Calculated density of states near the Fermi level, maximum atomic spin moment and Fermi velocity of crystals of space group P-6m2 that contain nickel

The values in the table are the density of states near the Fermi level, maximum atomic spin moment and Fermi velocity of 8 crystals of space group P-6m2 that contain nickel, each calculated with PBE in FLEUR MaX-R8.1. The atomic positions and cells came from an earlier relaxation with PBEsol.

| crystal | DOS within 0.2 eV of the Fermi level (states/eV per atom) | max. spin moment of an atom (μB) | mean Fermi velocity (×10⁵ m/s) |
|---|---|---|---|
| MnNi3 | 1.96 | 0.0 | 1.993 |
| CrNi3 | 1.59 | 0.0 | 2.139 |
| Fe2CoNi | 1.40 | 2.1 | 2.212 |
| AlNi3 | 1.25 | 0.4 | 2.263 |
| CoNi2Pd | 1.22 | 1.8 | 2.800 |
| CoNi2Cu | 1.14 | 1.7 | 2.908 |
| FeCo2Ni | 1.11 | 2.2 | 2.575 |
| FeNiIr2 | 1.09 | 1.9 | 3.219 |

The maximum atomic spin moment and the density of states near the Fermi level tended to move in opposite directions in this table. Not every pair followed this tendency. Fe2CoNi had the larger maximum atomic spin moment (2.1 μB against 1.7 μB for CoNi2Cu), yet its density of states near the Fermi level was higher: 1.40 states/eV per atom against 1.14 states/eV per atom. The 4 crystals that contain cobalt had a mean maximum atomic spin moment of 2.0 μB, the rest one of 0.6 μB.